**Table of densities of states at the Fermi level for crystals that contain platinum**

Here are densities of states at the Fermi level for 8 crystals that contain platinum. The calculations used WC and were carried out in FLEUR. Geometries were taken from a PBE relaxation done beforehand. The mean atomic mass follows directly from the formula of each crystal.

```
crystal               DOS at the Fermi level (states/eV per atom)  mean atomic mass (u)
MnFe2Co2NiPdPt (R3m)                                         1.22                    81
NiCu6Pt (Fm-3m)                                              0.52                    79
Cu6PdPt (Fm-3m)                                              0.41                    85
PtSn (NiAs type)                                             0.39                   157
Cu6PtAs (Fm-3m)                                              0.38                    81
Al2GaNi2Pt (Cmmm)                                            0.38                    73
Al2GaPd2Pt (Cmmm)                                            0.32                    89
NiPtSi2 (Pmc2_1)                                             0.25                    77
```

In this table, density of states at the Fermi level and mean atomic mass show no clear relation. The density of states at the Fermi level ranges from 0.25 states/eV per atom for NiPtSi2 to 1.22 states/eV per atom for MnFe2Co2NiPdPt. The 3 crystals that contain palladium have a mean density of states at the Fermi level of 0.65 states/eV per atom. The others have a mean of 0.38 states/eV per atom.